## Calculated formation energy, transverse speed of sound, lattice parameter a and elastic constant C44 of crystals with the half-Heusler structure

The table lists formation energy, transverse speed of sound, lattice parameter a and elastic constant C44 for 15 crystals with the half-Heusler structure. All values were obtained from PET-OMat-S calculations in UPET.

```
crystal  formation energy (eV/atom)  transverse speed of sound (km/s)  a (Å)  C44 (GPa)
MgMnBi                       0.1641                             1.139   6.60       13.2
MnAuSi                       0.0465                             1.672   6.01       34.6
LaPtBi                      -1.0239                             1.803   6.97       29.4
CoRuSi                      -0.0151                             2.023   5.50       31.6
ScAuGe                      -0.7077                             2.063   6.29       54.1
NaZnP                       -0.2678                             2.179   6.14        8.1
TaAlPt                      -0.6886                             2.385   6.06       76.1
IrMoSi                      -0.2726                             2.485   5.85       80.6
LuNiSb                      -0.8804                             2.654   6.26       62.5
HfNiGe                      -0.7380                             2.862   5.85       85.4
CaMgGe                      -0.4858                             2.918   6.80       19.4
ZrNiGe                      -0.7703                             3.252   5.88       72.7
TiCoAs                      -0.8351                             3.439   5.61       84.9
TiNiGe                      -0.6714                             3.448   5.66       84.0
TiCoP                       -1.0162                             4.212   5.45      108.9
```

We find the lowest elastic constant C44 for NaZnP, 8.1 GPa, and the highest for TiCoP, 108.9 GPa. Where the transverse speed of sound is higher, the elastic constant C44 is usually higher too. This does not hold for NaZnP and MnAuSi: NaZnP has the higher transverse speed of sound (2.179 km/s against 1.672 km/s), but its elastic constant C44 is lower (8.1 GPa against 34.6 GPa). For HfNiGe and CaMgGe, the transverse speeds of sound almost coincide at 2.862 km/s and 2.918 km/s, while the elastic constants C44 are 85.4 GPa and 19.4 GPa.